For 7 crystals of three elements I computed the refractive index and density using PBEsol as implemented in the unnamed code. The values are collected below.

| crystal | long-wavelength refractive index | density (g/cm³) |
|---|---|---|
| LuTaO4 (P2/c) | 2.193 | 9.901 |
| SrZn2O3 (Immm) | 2.156 | 6.052 |
| AlGa5N6 (R3) | 2.373 | 5.669 |
| ZrTiO4 (Pmma) | 2.344 | 4.412 |
| NbAlO4 (C2/m) | 2.047 | 4.330 |
| NaNbO3 (R-3) | 2.001 | 4.250 |
| K4I3Cl (Im-3m) | 1.790 | 3.364 |

The highest density here belongs to LuTaO4, at 9.901 g/cm³. At the other end is K4I3Cl, with 3.364 g/cm³. Where the density is higher, the refractive index tends to be higher too, with some exceptions. LuTaO4 does not fit this: its density is higher than that of AlGa5N6 (9.901 g/cm³ against 5.669 g/cm³), yet its refractive index is lower (2.193 against 2.373). Another case that does not fit is SrZn2O3 compared with ZrTiO4. The density of SrZn2O3 is higher (6.052 g/cm³ for SrZn2O3, 4.412 g/cm³ for ZrTiO4), while its refractive index is lower (2.156 for SrZn2O3, 2.344 for ZrTiO4).